### Substitution energy and change in volume per atom of point defects in crystals that contain tantalum

Below you will find 19 point defects in crystals that contain tantalum, each with its substitution energy and change in volume per atom as calculated in SevenNet with SevenNet-l3i5.

\begin{tabular}{lrrrr}
\hline
crystal & crystal structure & defect & substitution energy (eV) & change in volume (\%) \\
\hline
TaWN2 & Pmm2 & Ru-doped, cell of 24 atoms & 3.28 & -0.9 \\
TaVC2 & R-3m & Ti-doped, cell of 28 atoms & -0.94 & -0.8 \\
TaAgS3 & Cmcm & Re-doped, cell of 30 atoms & 2.85 & -0.8 \\
TaNb2C3 & P2/m & Ti-doped, cell of 24 atoms & -0.86 & -0.7 \\
TaNbAl6 & C2/m & Zn-doped, cell of 24 atoms & 0.47 & -0.2 \\
Hf3Ta3BC5 & Cm & N-doped, cell of 36 atoms & -1.13 & -0.1 \\
ScTaO4 & C2/c & Ti-doped, cell of 24 atoms & 2.24 & -0.1 \\
Ta6AgAu & Pm-3 & Cd-doped, cell of 32 atoms & -0.24 & 0.4 \\
TaNbO5 & P2/m & N-doped, cell of 28 atoms & 4.16 & 0.5 \\
ScTaB4 & Pmmm & Zr-doped, cell of 24 atoms & -0.04 & 0.6 \\
Sc3Ta3Al2N2 & Amm2 & In-doped, cell of 30 atoms & 0.25 & 0.8 \\
Ba2TiTaO6 & P4/mmm & F-doped, cell of 30 atoms & -0.21 & 0.9 \\
Ta2NbWC4 & P3m1 & Zr-doped, cell of 32 atoms & -0.52 & 0.9 \\
Ta3Nb3B4C2 & P-3m1 & O-doped, cell of 36 atoms & -1.47 & 1.1 \\
TaW2C & R-3m & Bi-doped, cell of 28 atoms & 1.71 & 1.5 \\
Ta & bcc & Ba-doped, cell of 32 atoms & 5.27 & 1.8 \\
Hf3TaC4 & R-3m & Cl-doped, cell of 32 atoms & 0.71 & 1.9 \\
Ta5NbN3 & Cm & S-doped, cell of 27 atoms & 1.73 & 3.4 \\
TiTa3C4 & Pm-3m & P-doped, cell of 32 atoms & 1.33 & 3.4 \\
\hline
\end{tabular}

The substitution energy is highest for Ba-doped Ta (5.27 eV) and lowest for O-doped Ta3Nb3B4C2 (−1.47 eV). The substitution energy does not follow the change in volume per atom in any obvious way in this set. The 3 crystals that contain boron have a mean substitution energy of −0.88 eV, the others one of 1.33 eV. The defects are neutral, and their energies refer to atoms exchanged with the pure elements.